# Computed band gap and mean nearest-neighbour distance of crystals with the half-Heusler structure

The table lists the band gap and mean nearest-neighbour distance of 8 crystals with the half-Heusler structure, calculated with PBEsol+D3 in SIESTA.

```
crystal  band gap (eV)  mean nearest-neighbour distance (Å)
CsNaSe            1.62                                 3.35
LiAlSi            0.00                                 2.55
LiZnP             1.17                                 2.44
LiHgAs            0.00                                 2.70
KNaSe             2.18                                 3.11
LiMgAs            1.45                                 2.65
LiZnN             0.81                                 2.09
CaHF              4.57                                 2.33
```

Averaged over the 5 crystals that contain lithium, the band gap is 0.69 eV. For the rest of the table the mean is 2.79 eV. The data give no clear connection between mean nearest-neighbour distance and band gap.